Change in volume per atom and gap between filled and empty levels of nitrogen-doped crystals

The change in volume per atom and gap between filled and empty levels tabulated here were calculated for 8 nitrogen-doped crystals. The calculations used PBEsol and were run in VASP.

| crystal | crystal structure | defect | change in volume (%) | gap between filled and empty levels (eV) |
|---|---|---|---|---|
| Cd4SeS3 | P3m1 | N-doped, cell of 32 atoms | -2.9 | 0.00 |
| Pt2GeCO2 | Pc | N-doped, cell of 24 atoms | 0.6 | 0.00 |
| GaIn4As5 | R3m | N-doped, cell of 30 atoms | -3.9 | 0.00 |
| GeSiC2 | P-4m2 | N-doped, cell of 32 atoms | -0.6 | 0.00 |
| TiO2 | P4_2/mnm | N-doped, cell of 24 atoms | 0.7 | 0.39 |
| ZnSiO3 | Imm2 | N-doped, cell of 30 atoms | 0.6 | 0.54 |
| ZrHfSi2O8 | I-4 | N-doped, cell of 24 atoms | 0.8 | 0.90 |
| SnSiO4 | Cmmm | N-doped, cell of 24 atoms | 0.9 | 0.91 |

The gap between filled and empty levels and the change in volume per atom broadly rise together: entries whose gap between filled and empty levels is larger mostly have a change in volume per atom that is larger too. An exception is N-doped ZnSiO3 compared with N-doped TiO2: although the gap between filled and empty levels of N-doped ZnSiO3 is larger (0.54 eV against 0.39 eV), its change in volume per atom is smaller (0.6 % against 0.7 %). The 5 crystals that contain oxygen have a mean gap between filled and empty levels of 0.55 eV, against 0.00 eV for the rest.